**Calculated lattice parameter a, lattice parameter b, minimum direct gap and density of crystals of space group P2_1**

The values of lattice parameter a, lattice parameter b, minimum direct gap and density in this table are calculated, not measured. They come from LDA runs in VASP for 11 crystals of space group P2_1.

| crystal | a (Å) | b (Å) | minimum direct gap (eV) | density (g/cm³) |
|---|---|---|---|---|
| ZrHfO4 | 5.063 | 5.16 | 3.75 | 8.24 |
| Zr2TeSO2 | 5.810 | 5.79 | 1.93 | 6.32 |
| ZrGeO4 | 4.934 | 4.81 | 3.43 | 6.09 |
| AlGaInN3 | 5.618 | 5.24 | 1.86 | 5.87 |
| Zn2SiGeN4 | 5.307 | 5.06 | 2.89 | 5.66 |
| ZrTiO4 | 4.907 | 5.03 | 2.60 | 5.47 |
| SiGe | 5.775 | 6.76 | 0.80 | 4.44 |
| Mg2SiGeN4 | 5.355 | 5.04 | 3.79 | 3.89 |
| SiGeN2O | 5.343 | 4.96 | 3.99 | 3.79 |
| SiGeO4 | 4.893 | 4.92 | 4.16 | 3.30 |
| TiSiN2O | 5.557 | 4.99 | 2.52 | 2.88 |

The largest lattice parameter b here is 6.76 Å, for SiGe. The smallest is 4.81 Å, for ZrGeO4. The lattice parameter a and the lattice parameter b tend to rise together. Some crystals do not follow this. Compare TiSiN2O with ZrHfO4. The lattice parameter a of TiSiN2O is larger, at 5.557 Å versus 5.063 Å. Its lattice parameter b, at 4.99 Å versus 5.16 Å, is smaller all the same.